Calculated lattice parameter c and volume per atom for crystals with the wurtzite structure

The table below gives lattice parameter c and volume per atom for 11 crystals with the wurtzite structure, all calculated with AM05 using VASP.

\begin{tabular}{lrr}
\hline
crystal & c (Å) & volume per atom (Å³) \\
\hline
ZnTe & 7.07 & 28.272 \\
ZnSe & 6.56 & 22.637 \\
CuO & 5.35 & 11.067 \\
MgO & 5.05 & 11.912 \\
SiC & 5.04 & 10.328 \\
InAs & 7.07 & 28.412 \\
SiGe & 6.44 & 21.224 \\
MgTe & 7.44 & 33.818 \\
ZnO & 5.23 & 11.920 \\
CdO & 5.72 & 16.415 \\
GaP & 6.32 & 20.115 \\
\hline
\end{tabular}

- Volume per atom ranges from 10.328 Å³ for SiC up to 33.818 Å³ for MgTe.
- Where the lattice parameter c is larger, the volume per atom is usually larger too.
- CuO does not fit the trend. Compared with MgO, its lattice parameter c is larger (5.35 Å against 5.05 Å), while its volume per atom is smaller (11.067 Å³ against 11.912 Å³).
- The 4 crystals that contain oxygen have a mean volume per atom of 12.829 Å³. The others average 23.544 Å³.